Listed below are the volumes per atom of 9 crystals of space group P1, as calculated with PET-OMat-S+D3(BJ) in UPET. The mean atomic mass in the table is not a calculated result. It follows directly from the formula.

```
crystal        volume per atom (Å³)  mean atomic mass (u)
Ta3VO10                      11.671                 53.84
Si6Ge3Sn3N16                 12.349                 34.52
Zn5TeSeS3                    21.628                 62.97
In4Cu4Te3SeS4                24.358                 81.47
Ga7Sb3As3P                   24.845                 79.22
Ga2TeSe2                     26.692                 85.00
Al5Ga3Sb7As                  28.235                 79.46
In2Sb2Te5S                   29.621                114.32
Rb2Au2ICl5                   31.080                 86.90
```

In most cases, the crystal with the higher mean atomic mass also has the larger volume per atom. This does not hold for Ta3VO10 and Si6Ge3Sn3N16. The mean atomic mass of Ta3VO10 is higher (53.84 u against 34.52 u), but its volume per atom of 11.671 Å³ is smaller than the 12.349 Å³ of Si6Ge3Sn3N16. Rb2Au2ICl5 has the largest volume per atom of all entries (31.080 Å³), while Ta3VO10 has the smallest (11.671 Å³).